Density and Young's modulus of crystals of space group Imma

For each of 9 crystals of space group Imma, the table gives density and Young's modulus. These are PBEsol results obtained with the unnamed code.

| crystal | density (g/cm³) | Young's modulus (GPa) |
|---|---|---|
| TiTaW | 13.727 | 181 |
| AlCuW | 11.486 | 330 |
| TiTaC | 10.111 | 134 |
| ScTaC2 | 9.132 | 456 |
| WMoSi4 | 8.150 | 457 |
| WSnS4 | 5.342 | 60 |
| MgZnGeS4 | 3.562 | 65 |
| Na2AlNiF7 | 3.393 | 97 |
| Ca3GeS | 2.712 | 46 |

Young's modulus ranges from 46 GPa for Ca3GeS to 457 GPa for WMoSi4. Crystals with a higher Young's modulus mostly have a higher density as well. One exception: WMoSi4, with Young's modulus 457 GPa, has a density of 8.150 g/cm³, while TiTaW, with Young's modulus 181 GPa, has 13.727 g/cm³. So WMoSi4 has the higher Young's modulus but its density is lower. Likewise, Na2AlNiF7 has a higher Young's modulus than WSnS4 (97 GPa against 60 GPa) and still a lower density (3.393 g/cm³ against 5.342 g/cm³). Of the crystals listed, 3 contain sulfur. Their mean Young's modulus is 57 GPa, against 276 GPa for the others.